# Calculated minimum direct gap, Debye temperature and bulk modulus for crystals of four elements

The table holds calculated minimum direct gap, Debye temperature and bulk modulus. It covers 14 crystals of four elements. The calculations used r2SCAN+rVV10 in VASP.

| crystal | minimum direct gap (eV) | elastic Debye temperature (K) | bulk modulus (GPa) |
|---|---|---|---|
| AlGa2SbP2 (P3m1) | 0.158 | 381 | 76 |
| CdHgSeS (Pmm2) | 0.293 | 162 | 58 |
| MgCdHgSe3 (P3m1) | 0.633 | 177 | 52 |
| YSc2AlN4 (P2/m) | 0.661 | 795 | 205 |
| MgCdHgTe3 (P3m1) | 0.675 | 157 | 41 |
| Sc2GaInN4 (Cmmm) | 1.062 | 693 | 205 |
| MgCdHgS3 (P3m1) | 1.100 | 211 | 62 |
| YAlIn2N4 (P2/m) | 1.234 | 567 | 177 |
| Sc2AlInN4 (Cmmm) | 1.315 | 781 | 216 |
| Al2In2AsP3 (Pm) | 1.374 | 365 | 77 |
| YAlGa2N4 (P2/m) | 1.730 | 643 | 189 |
| MgCdSeS (Pmm2) | 2.139 | 233 | 57 |
| BaSrTi2O6 (Fm-3m) | 2.234 | 668 | 189 |
| SrTi2PbO6 (Fm-3m) | 2.353 | 595 | 195 |

As a rule, the bulk modulus is higher where the Debye temperature is higher. The rule is not strict. An exception: BaSrTi2O6 has a higher Debye temperature than SrTi2PbO6 (668 K against 595 K). Its bulk modulus is lower all the same (189 GPa against 195 GPa).